This table holds calculated density of states near the Fermi level and work function for 12 films that contain silicon. The method is LDA, and the program is SIESTA. Structural relaxation used a different method, PBEsol.

```
crystal             crystal structure                     film  DOS within 0.2 eV of the Fermi level (states/eV per atom)  work function (eV)
Pt2SiGe(010)                   P2_1/m                    7.3 Å                                                       0.38               4.874
PdPtSiGe(010)                  P2_1/m                    7.2 Å                                                       0.36               4.839
NiPdSi2(100)                   Pmn2_1                    8.5 Å                                                       0.40               4.828
TaW3Si8(010)                     Cmmm                    3.9 Å                                                       0.97               4.571
TiNbSi4(100)                     Pmma                    7.1 Å                                                       0.45               4.519
CoRuSiGe(100)                    P2_1                   13.9 Å                                                       0.62               4.489
Pd2SiGe(010)                   Pmc2_1                   12.3 Å                                                       0.41               4.486
WSi2(110)                      I4/mmm                    9.1 Å                                                       0.47               4.469
TaSi2(0001)                    P6_222                   10.9 Å                                                       0.71               4.302
VSi2(0001)                     P6_222                    6.3 Å                                                       1.05               4.253
NbSi2(0001)                    P6_222                   10.9 Å                                                       0.77               4.125
Ca5Co6Pd4Si10(100)                  –  10 Å, Pd at the surface                                                       0.62               4.049
```

As density of states near the Fermi level rises, work function mostly falls. TaW3Si8(010) and WSi2(110) break the pattern. The density of states near the Fermi level of TaW3Si8(010) is higher (0.97 states/eV per atom against 0.47 states/eV per atom), but its work function is larger (4.571 eV against 4.469 eV). The tendency also fails for VSi2(0001) and Ca5Co6Pd4Si10(100). Although the density of states near the Fermi level of VSi2(0001) is higher (1.05 states/eV per atom against 0.62 states/eV per atom), its work function is larger (4.253 eV against 4.049 eV). The 4 entries that contain germanium average 4.672 eV in work function, against 4.389 eV for all other entries.